Computed values for crystals that contain nitrogen: mean nearest-neighbour distance, static permittivity and refractive index

Calculations with r2SCAN, performed in the unnamed plane-wave code, provide the mean nearest-neighbour distance, static permittivity and refractive index of 13 crystals that contain nitrogen, which are shown in the table. Calculations of this kind do not show whether all of these crystals can be made, and some of them exist only on paper.

```
crystal,mean nearest-neighbour distance (Å),static relative permittivity,long-wavelength refractive index
Sc3AlGaN5 (Cm),2.1193,62.4,2.83
ScAl3N4 (Pm-3m),2.0947,34.3,2.44
Si2PbN4 (I-42d),1.7988,15.3,2.57
Y2ScGaN4 (Pm),2.0679,15.0,2.51
SiGe3Sn2N8 (Pm),1.8316,11.2,2.28
SiGe5N8 (I-4),1.8035,10.6,2.26
Ge5SnN8 (Pm),1.8471,10.6,2.24
Al4CN2O (I-42m),1.9068,9.2,2.15
ZnSiN2 (P2_1/c),1.7978,9.0,2.15
AlN (wurtzite),1.8880,8.2,2.05
LiH2N (Fddd),1.2790,6.1,1.61
H4NF (P6_3mc),1.1441,4.1,1.32
CuBC4N4 (P-43m),1.2730,3.3,1.77
```

The static permittivity and the mean nearest-neighbour distance tend to rise together: most crystals with a higher static permittivity also have a larger mean nearest-neighbour distance. The comparison of Si2PbN4 with Al4CN2O runs against this pattern. Although Si2PbN4 has a higher static permittivity (15.3 versus 9.2), its mean nearest-neighbour distance of 1.7988 Å is smaller than that of Al4CN2O (1.9068 Å). Likewise, SiGe5N8 has a higher static permittivity than AlN (10.6 and 8.2, respectively), and yet its mean nearest-neighbour distance is smaller, with 1.8035 Å compared with 1.8880 Å. Among the crystals in the table, Sc3AlGaN5 has the largest mean nearest-neighbour distance, at 2.1193 Å, and H4NF the smallest, at 1.1441 Å.